## Calculated densities of states near the Fermi level for crystals of two elements

Table lists 14 crystals of two elements with densities of states near the Fermi level, calculated with r2SCAN in the unnamed code. Crystal structures were relaxed with PBEsol before these calculations. The mean atomic mass needs no calculation and is given from the formula.

\begin{tabular}{lrr}
\hline
crystal & mean atomic mass (u) & DOS within 0.2 eV of the Fermi level (states/eV per atom) \\
\hline
CoPd (Pmmm) & 82.68 & 0.79 \\
Al2Ni3 (P4/mmm) & 46.01 & 0.58 \\
NiW (R-3m) & 121.27 & 1.02 \\
In3Ni (Immm) & 100.79 & 0.41 \\
Pd4S (P-42\_1c) & 91.55 & 0.48 \\
ZnCd (Fd-3m) & 88.89 & 0.33 \\
CaSb2 (Cmcm) & 94.53 & 0.26 \\
ReW3 (P2/m) & 184.43 & 0.64 \\
Fe4Co (C2/c) & 56.46 & 1.26 \\
YGa2 (P6/mmm) & 76.12 & 0.36 \\
CoRu (Pm) & 80.00 & 1.19 \\
CoPt (R-3m) & 127.01 & 0.87 \\
W3Mo2 (I4/mmm) & 148.68 & 0.45 \\
MnW (Cmm2) & 119.39 & 0.80 \\
\hline
\end{tabular}

Density of states near the Fermi level versus mean atomic mass: no discernible pattern. Of all entries, Fe4Co has the highest density of states near the Fermi level and CaSb2 the lowest (1.26 states/eV per atom and 0.26 states/eV per atom). The 4 crystals that contain cobalt average 1.03 states/eV per atom in density of states near the Fermi level. The others average 0.53 states/eV per atom.